We report the band gap, energy above the bulk and mean nearest-neighbour distance of 8 sheets that contain gallium. The values were obtained from r2SCAN+D3(BJ) calculations in VASP.

```
crystal             form  band gap (eV)  energy above the bulk (J/m²)  mean nearest-neighbour distance (Å)
Ga2InSe3    single layer          2.136                          0.26                                2.500
Ga3InSe4    single layer          2.255                          0.26                                2.475
Ga2InTeSe2      2 layers          1.415                          0.26                                2.531
Ga2In2SeS3  single layer          2.389                          0.26                                2.388
GaInSe2         4 layers          0.922                          0.28                                2.555
GaInS2          4 layers          1.103                          0.29                                2.428
Ga2TeS          2 layers          0.816                          0.30                                2.462
NbGaSe2S2   single layer          0.299                          0.34                                2.390
```

Ga2In2SeS3 shows the largest band gap, 2.389 eV. At the other end, NbGaSe2S2 has the smallest band gap, 0.299 eV. On the whole, the energy above the bulk and the band gap move in opposite directions, with a higher energy above the bulk mostly matching a smaller band gap. GaInS2 and GaInSe2 run against this tendency. GaInS2 has the higher energy above the bulk of the two (0.29 J/m² against 0.28 J/m²), yet its band gap is larger (1.103 eV against 0.922 eV).